For 13 crystals that contain mercury, the minimum direct gap and formation energy were calculated with r2SCAN+rVV10, using the unnamed plane-wave code. The results are collected in the following table. The mean atomic mass was not a result of the calculations. It followed directly from the formula.

| crystal | structure | mean atomic mass (u) | minimum direct gap (eV) | formation energy (eV/atom) |
|---|---|---|---|---|
| Be3HgO4 | I-42m | 36.5 | 2.287 | -2.08 |
| Mg2ZnHgO4 | Amm2 | 47.3 | 1.001 | -1.86 |
| Ca3HgO4 | P4/mmm | 48.1 | 1.425 | -2.56 |
| Zn2HgS3 | P1 | 71.3 | 1.429 | -0.63 |
| BaHgO2 | R-3m | 92.5 | 2.998 | -1.79 |
| Zn2HgSe3 | P1 | 94.7 | 0.900 | -0.50 |
| Cd2Hg2SeS3 | R3m | 100.1 | 0.283 | -0.52 |
| HgSnPb4S6 | P-3m1 | 111.7 | 0.483 | -0.59 |
| HgPbS2 | I4/mcm | 118.0 | 0.408 | -0.38 |
| HgPbS2 | P3m1 | 118.0 | 1.132 | -0.33 |
| Hg2Pb2SeS3 | R3m | 123.8 | 1.036 | -0.31 |
| HgSnPb4Se6 | P-3m1 | 135.2 | 0.416 | -0.54 |
| HgPbSe2 | P3m1 | 141.4 | 0.862 | -0.29 |

Crystals with a higher mean atomic mass tended to have a higher formation energy as well. An exception was found in HgSnPb4Se6 and HgPbS2 (I4/mcm). Although the mean atomic mass was higher for HgSnPb4Se6 (135.2 u) than for HgPbS2 (I4/mcm) (118.0 u), the formation energy of HgSnPb4Se6 was lower: -0.54 eV/atom against -0.38 eV/atom. A further exception was HgSnPb4S6. Its mean atomic mass (111.7 u) was higher than that of Zn2HgSe3 (94.7 u), yet its formation energy (-0.59 eV/atom) was lower than the -0.50 eV/atom found for Zn2HgSe3. The highest formation energy in the table was that of HgPbSe2, -0.29 eV/atom, and the lowest was that of Ca3HgO4, -2.56 eV/atom. For the 4 crystals that contain oxygen, the mean formation energy was -2.07 eV/atom. For the rest of the table it was -0.45 eV/atom.